# Calculated Debye temperature and estimated Vickers hardness for crystals of four elements

For 9 crystals of four elements, the Debye temperature and estimated Vickers hardness were calculated with PBEsol using GPAW, and the results are collected in the table below.

| crystal | elastic Debye temperature (K) | estimated Vickers hardness (GPa) |
|---|---|---|
| Al2InAsP2 (Cm) | 378.41 | 5.9 |
| Al4GaInAs6 (C222) | 338.00 | 5.6 |
| AlIn2Sb2P (Cm) | 250.38 | 4.1 |
| Al2InSbP2 (Cm) | 339.07 | 5.3 |
| Al4SbAsP2 (Pmm2) | 399.92 | 5.9 |
| AlGaIn2Sb4 (I-42m) | 225.09 | 3.7 |
| Si3Ge3SnC (Cm) | 435.12 | 8.8 |
| AlInAsP (P3m1) | 323.50 | 5.1 |
| Ga2InSbAs2 (I-4m2) | 266.99 | 4.8 |

As the estimated Vickers hardness becomes higher, the Debye temperature mostly becomes higher too, with some exceptions. The trend does not hold everywhere. Compare Al4GaInAs6 and Al2InSbP2, with an estimated Vickers hardness of 5.6 GPa and 5.3 GPa respectively. Although Al4GaInAs6 has the higher estimated Vickers hardness, its Debye temperature of 338.00 K is lower than the 339.07 K found for Al2InSbP2. Si3Ge3SnC has the highest Debye temperature in the table, at 435.12 K, whereas the lowest Debye temperature belongs to AlGaIn2Sb4, at 225.09 K. The mean Debye temperature is 276.69 K among the 3 crystals that contain gallium and 354.40 K among the remainder.

Some of the crystals considered here are hypothetical, and calculations of this sort do not reveal which of them could be made.